**Crystals of space group R-3m compared by minimum direct gaps**

For 9 crystals of space group R-3m, the table gives the minimum direct gaps as calculated with BLYP in Quantum ESPRESSO. The calculations start from structures relaxed with PBEsol. The mean atomic mass is fixed by the formula and needs no calculation.

| crystal | mean atomic mass (u) | minimum direct gap (eV) |
|---|---|---|
| Na4LiF5 | 19.4 | 6.631 |
| ZrHfO4 | 55.6 | 3.778 |
| HfSnO4 | 60.2 | 2.909 |
| ScGaN2 | 35.7 | 2.902 |
| ScAlN2 | 25.0 | 2.690 |
| Ba2PCl | 85.3 | 1.158 |
| Li2TaCo3O8 | 35.7 | 1.143 |
| Li2Co3SbO8 | 31.5 | 1.032 |
| Mn2SeS | 55.2 | 0.582 |

No consistent trend links the mean atomic mass to the minimum direct gap among the crystals listed. Na4LiF5 has the largest minimum direct gap in the table (6.631 eV), and Mn2SeS has the smallest minimum direct gap (0.582 eV).